## Crystals that contain zirconium: volume per atom and density

The table below lists the volume per atom and density of 19 crystals that contain zirconium, calculated at the PW91 level with SIESTA. Mean atomic masses are taken from the formulae rather than from the calculations.

```
crystal,volume per atom (Å³),density (g/cm³),mean atomic mass (u)
ZrTiSi2O8 (P-4m2),22.4,1.995,26.9
Zr2TiN3 (I4/mmm),11.5,6.560,45.4
ZrHfTi4N6 (C2/m),10.5,7.163,45.4
Sr2ZrSnO6 (P4/mmm),14.4,5.567,48.1
ZrC (rock salt),13.1,6.539,51.6
Cs2ZrF6 (P-3m1),19.6,4.429,52.3
ZrHfO4 (P-4m2),11.5,8.061,55.6
ZrTaAlC3 (Imm2),11.5,8.069,55.9
ZrTiSiGe (P2_1),17.1,5.806,60.0
Zr3HfTi2N4 (Cm),13.6,7.398,60.4
ZrHfNb4N6 (C2/m),11.3,8.845,60.4
Ba2ZrPbO6 (P4/mmm),15.8,7.011,66.9
Zr5TaC4 (P3m1),15.4,7.367,68.5
ZrTaC2 (R-3m),12.1,10.166,74.0
ZrTaC2 (Imma),12.1,10.172,74.0
ZrGe2 (Cmcm),18.8,6.980,78.8
ZrHf5C6 (C2/m),12.7,11.527,88.0
LiZrPt2 (Heusler),16.6,12.213,122.1
ZrW2 (cubic Laves),18.8,13.529,153.0
```

On the whole, crystals with a higher density also have a higher mean atomic mass. ZrTaAlC3 and ZrGe2 are an exception: the density of ZrTaAlC3 is higher (8.069 g/cm³ against 6.980 g/cm³), but its mean atomic mass of 55.9 u is lower than that of ZrGe2 (78.8 u). Volume per atom accounts for the difference. At 18.8 Å³, the atoms of ZrGe2 take up more room than those of ZrTaAlC3 at 11.5 Å³, so ZrGe2 is less dense even with its heavier atoms. Splitting the table, the 5 crystals that contain titanium give a mean density of 5.784 g/cm³ and the others 8.605 g/cm³. The density ranges from 1.995 g/cm³ for ZrTiSi2O8 to 13.529 g/cm³ for ZrW2. PW91 typically overestimates volumes slightly, which leaves densities slightly underestimated.